The table below covers 10 films that contain lithium. Its columns give the ionisation energy, electron affinity and surface energy. None of these values was measured. They come from PBEsol calculations in Quantum ESPRESSO 7.5.

| crystal | crystal structure | film | ionisation energy (eV) | electron affinity (eV) | surface energy (J/m²) |
|---|---|---|---|---|---|
| LiVF4(110) | I4_1/a | 3.4 Å | 5.0 | 4.94 | 0.060 |
| Li2CO3(001) | C2/c | 5.6 Å | 6.0 | 1.04 | 0.197 |
| Li2HfF6(10-10) | P-31m | 4.3 Å | 8.7 | 1.31 | 0.299 |
| BaLiBi(11-20) | P-6m2 | 9.7 Å | 2.8 | 2.66 | 0.627 |
| Li2PdO2(010) | Immm | 5.7 Å | 4.1 | 3.04 | 0.713 |
| Li2VAlO4(100) | Pmmn | 10.1 Å | 2.5 | 2.44 | 0.730 |
| LiNiO2(100) | C2/m | 4.7 Å | 6.7 | 6.46 | 0.872 |
| LiBiO3(11-20) | R-3c | 5.4 Å | 7.0 | 6.47 | 1.044 |
| LiLa2TaO6(010) | P2_1/c | 11.5 Å | 5.6 | 2.09 | 1.103 |
| LiTaO2(11-20) | P6_3/mmc | 7.2 Å | 3.2 | 3.08 | 2.474 |

Knowing the surface energy of a crystal in this table does not tell you much about its ionisation energy. Li2HfF6(10-10) has the highest ionisation energy in the table, at 8.7 eV. Li2VAlO4(100) has the lowest ionisation energy, at 2.5 eV.